Runs with PBE in SIESTA give the maximum atomic spin moment and degree of spin polarisation near the Fermi level of 7 crystals that contain nickel shown below. The geometries are those relaxed beforehand with LDA.

| crystal | structure | max. spin moment of an atom (μB) | degree of spin polarisation (%) |
|---|---|---|---|
| FeCoNiPt | P4mm | 2.753 | 69.33 |
| Fe3CoNiPd | P4mm | 2.881 | 68.26 |
| MnNiP | P-62m | 2.318 | 65.06 |
| Co3Ni3Pt2 | P-4m2 | 1.726 | 64.92 |
| Co5NiPd2 | P3m1 | 1.751 | 60.02 |
| Fe3CoNiPt | P3m1 | 2.696 | 45.61 |
| NiMoSi | half-Heusler | 0.766 | 15.01 |

- As a rule, where the degree of spin polarisation near the Fermi level is higher, the maximum atomic spin moment is larger too.
- Not every pair follows the rule. The degree of spin polarisation near the Fermi level of Co3Ni3Pt2 is higher than that of Fe3CoNiPt, 64.92 % against 45.61 %, yet its maximum atomic spin moment, 1.726 μB, is smaller than that of Fe3CoNiPt, 2.696 μB.
- Of all entries, FeCoNiPt has the highest degree of spin polarisation near the Fermi level, 69.33 %, and NiMoSi the lowest, 15.01 %.